# The formation energy, mean nearest-neighbour distance and density of crystals that contain niobium from calculation

Table 1 lists the formation energy, mean nearest-neighbour distance and density of 7 crystals that contain niobium. I calculated all values with PBEsol in GPAW 26.7.0.

```
crystal	formation energy (eV/atom)	mean nearest-neighbour distance (Å)	density (g/cm³)
TiNbAl6 (C2/m)	-0.42	2.6971	4.014
TaNbO5 (Pm)	-2.78	1.9144	6.112
TaNbCu6Te8 (P-42m)	-0.24	2.5836	6.920
NbAl2CoNi2 (Amm2)	-0.42	2.4881	7.130
TiNbMo2 (Imm2)	-0.13	2.6916	8.703
TaNb2W3C5 (Cm)	-0.33	2.1120	12.932
NbW (P4/nmm)	-0.04	2.7627	13.948
```

The calculated density is lowest for TiNbAl6, with 4.014 g/cm³, and highest for NbW, with 13.948 g/cm³. On the whole, the formation energy rises with the density: where the density is higher, the formation energy is mostly higher too. This does not hold for TaNbO5 and TiNbAl6. Although TaNbO5 has the higher density (6.112 g/cm³ against 4.014 g/cm³), its formation energy (-2.78 eV/atom) is lower than that of TiNbAl6 (-0.42 eV/atom).